Computed band gap, ionisation energy and electron affinity across films that contain oxygen

The table lists band gap, ionisation energy and electron affinity for 8 films that contain oxygen. All values were obtained from PBE0@PBE calculations in GPAW 26.7.0. All structures had previously been relaxed at the PBE level.

```
crystal       crystal structure    film  band gap (eV)  ionisation energy (eV)  electron affinity (eV)
LaYO3(010)               P2_1/m   5.7 Å           4.64                     5.4                     0.8
MgZnO2(100)              Pmn2_1   9.9 Å           4.55                     7.6                     3.1
AlGaO3(100)                C2/m  17.7 Å           5.51                     8.6                     3.1
BeO(100)               P4_2/mnm   7.0 Å           7.98                     8.6                     0.6
ZrHfO4(010)                  Pc  15.9 Å           6.41                     8.9                     2.4
AlGaWO6(100)            P-42_1m   6.9 Å           4.63                     9.4                     4.8
HfSnO4(010)              P2_1/m   3.5 Å           5.22                     9.4                     4.2
GeO2(0001)               P3_121   7.7 Å           5.10                    10.0                     4.9
```

Among all entries, GeO2(0001) has the highest ionisation energy at 10.0 eV, while LaYO3(010) has the lowest at 5.4 eV. In general, electron affinity and ionisation energy rise together in this set. Compared with BeO(100), MgZnO2(100) has a larger electron affinity (3.1 eV versus 0.6 eV) and yet a lower ionisation energy (7.6 eV versus 8.6 eV).